## Maximum gap near the Fermi level and maximum shift of a host atom in oxygen vacancies

For 6 oxygen vacancies, the maximum gap near the Fermi level and maximum shift of a host atom given below were calculated with PBE, using CP2K.

| crystal | crystal structure | defect | max. gap near the Fermi level (eV) | max. shift of a host atom (Å) |
|---|---|---|---|---|
| GeO2 | P4_2/mnm | O vacancy, cell of 23 atoms | 1.022 | 0.11 |
| HfSiSn2O8 | Cmm2 | O vacancy (site 4 of 4), cell of 23 atoms | 1.448 | 0.62 |
| YAuO2 | P6_3/mmc | O vacancy, −1.5% biaxial strain in the (0001) plane, cell of 31 atoms | 2.528 | 0.85 |
| SiGeSn2O8 | Cmm2 | O vacancy (site 1 of 4), cell of 23 atoms | 1.841 | 0.53 |
| SnO2 | P4_2/mnm | O vacancy, cell of 23 atoms | 0.772 | 0.08 |
| TaAsO5 | Pnma | O vacancy (site 4 of 4), cell of 27 atoms | 2.785 | 2.54 |

The O vacancy in TaAsO5 has the largest maximum gap near the Fermi level in the table, 2.785 eV. The smallest value, 0.772 eV, belongs to the O vacancy in SnO2. Where the maximum gap near the Fermi level is larger, the maximum shift of a host atom is mostly larger too. The O vacancy in SiGeSn2O8 departs from this tendency: its maximum gap near the Fermi level is larger than that of the O vacancy in HfSiSn2O8 (1.841 eV against 1.448 eV), yet its maximum shift of a host atom is smaller (0.53 Å against 0.62 Å).